Crystals of space group Immm: lattice parameter c and density of states near the Fermi level

Please find below the lattice parameter c and density of states near the Fermi level of 7 crystals of space group Immm, which I calculated with rev-vdW-DF2 in CP2K.

| crystal | c (Å) | DOS within 0.2 eV of the Fermi level (states/eV per atom) |
|---|---|---|
| Zn3Se2S | 11.24 | 0.2 |
| Hf2TaC3 | 9.69 | 0.2 |
| VW2Si6 | 9.60 | 0.3 |
| TaNb2C3 | 9.51 | 0.3 |
| ZrTi2N3 | 9.27 | 0.4 |
| TaPd2 | 8.46 | 0.6 |
| VPt2 | 8.38 | 0.7 |

Crystals with a higher density of states near the Fermi level tend, on the whole, to have a smaller lattice parameter c.